Calculated work function and density of states near the Fermi level, films that contain tungsten

This data set holds 10 films that contain tungsten with their work function and density of states near the Fermi level, all calculated with r2SCAN+SOC using the unnamed code. Relaxed structures were taken from prior PBE calculations.

```
crystal        crystal structure    film  work function (eV)  DOS within 0.2 eV of the Fermi level (states/eV per atom)
ZrWSi2(010)               Pmc2_1  10.0 Å                3.46                                                        0.6
Tl2WCl6(111)               Fm-3m  17.4 Å                4.64                                                        1.1
Ti3WC4(11-20)               R-3m   7.7 Å                4.04                                                        0.3
TiAl4W(010)                 Amm2   9.6 Å                4.35                                                        0.6
Ti3WCN(010)                 Imm2   6.4 Å                3.62                                                        0.5
VWMoSi6(100)                Fmm2   6.8 Å                4.22                                                        0.8
TaW2N3(11-20)              P-6m2   7.3 Å                4.61                                                        0.4
VW2N3(010)                  Amm2   7.1 Å                4.56                                                        0.4
TiW2(100)                   C2/m   7.8 Å                3.72                                                        1.0
W2Mo5(001)                  C2/m  10.5 Å                3.80                                                        0.8
```

Knowing the work function of a crystal here gave no clear indication of its density of states near the Fermi level.